# Results for sheets that contain niobium: density of states near the Fermi level, mean nearest-neighbour distance, interlayer binding energy and layer spacing

Calculations with PBE+D3(BJ) in VASP give the density of states near the Fermi level, mean nearest-neighbour distance, interlayer binding energy and layer spacing for each of the 6 sheets that contain niobium in the table.

```
crystal                        form  DOS within 0.2 eV of the Fermi level (states/eV per atom)  mean nearest-neighbour distance (Å)  binding energy of the two layers (J/m²)  layer spacing (Å)
NbBrN          parallel, Br over Nb                                                      1.303                                 2.28                                   0.4446               5.65
NbSO      parallel, O over a hollow                                                      1.194                                 2.22                                   0.4519               5.48
NbTeSe   parallel, Se over a hollow                                                      0.974                                 2.66                                   0.6048               6.52
NbSeS        turned 180°, Se over S                                                      0.901                                 2.51                                   0.3867               6.58
NbSe2       turned 180°, Se over Se                                                      0.892                                 2.60                                   0.3954               6.75
NbIN             parallel, I over I                                                      0.570                                 2.35                                   0.3855              12.10
```

Of the crystals in the table, NbTeSe has the highest interlayer binding energy (0.6048 J/m²) and NbIN has the lowest interlayer binding energy (0.3855 J/m²). There is a general trend in the table. When the layer spacing is larger, the interlayer binding energy is in most cases lower. The trend does not hold for NbTeSe and NbBrN. Although NbTeSe has the larger layer spacing, 6.52 Å compared with 5.65 Å, its interlayer binding energy of 0.6048 J/m² is higher than that of NbBrN, 0.4446 J/m². NbTeSe and NbSeS almost share a layer spacing (6.52 Å, 6.58 Å), while their interlayer binding energy values, 0.6048 J/m² and 0.3867 J/m², lie clearly apart.